The table below lists 15 point defects in crystals that contain oxygen with their maximum gap near the Fermi level and maximum atomic spin moment. All of these values come from r2SCAN0 calculations run in VASP 6.6.1. The crystal structures were relaxed beforehand with r2SCAN, and these calculations start from those structures.

| crystal | crystal structure | defect | max. gap near the Fermi level (eV) | max. spin moment of an atom (μB) |
|---|---|---|---|---|
| Mg2ZnO3 | P-3m1 | Zn vacancy, cell of 23 atoms | 4.957 | 0.260 |
| K3NbO8 | I-42m | K vacancy (8-fold site), cell of 23 atoms | 3.966 | 0.119 |
| BeO | wurtzite | middle pair of P dopants, cell of 32 atoms | 3.932 | 0.359 |
| Na2Sb4O11 | R-3c | Na vacancy, cell of 33 atoms | 2.381 | 0.173 |
| BaCu2O2 | I4_1/amd | Cs-doped, cell of 30 atoms | 1.995 | 0.223 |
| Sc2Ti2O7 | C2/m | 16.7% Mg | 4.853 | 0.190 |
| TiNiO3 | R-3 | Nb-doped, cell of 40 atoms | 4.274 | 1.757 |
| Li4Nb3Mn3Te2O16 | Cm | Li vacancy (site 1 of 4), cell of 27 atoms | 3.308 | 4.578 |
| MgGeO3 | R-3 | Mn-doped, cell of 40 atoms | 5.186 | 4.591 |
| LuScB2O6 | R-3 | Sc vacancy, cell of 39 atoms | 5.236 | 0.373 |
| HfSiO4 | I4_1/amd | Na-doped, cell of 36 atoms | 4.329 | 0.455 |
| ZrTi3O8 | P2/m | O vacancy (site 2 of 4), cell of 47 atoms | 2.856 | 0.724 |
| Li2TaSbO6 | R3 | Hf-doped, cell of 40 atoms | 4.916 | 0.166 |
| HfO2 | P2_1/c | 12.5% Cd | 4.238 | 0.587 |
| LaGaO3 | R-3c | Ga vacancy, cell of 29 atoms | 4.239 | 0.446 |

In this table there is no clear connection between the maximum atomic spin moment and the maximum gap near the Fermi level. The Li vacancy in Li4Nb3Mn3Te2O16 and Mn-doped MgGeO3 have nearly the same maximum atomic spin moment, 4.578 μB and 4.591 μB, but their maximum gap near the Fermi level differs clearly: 3.308 eV against 5.186 eV.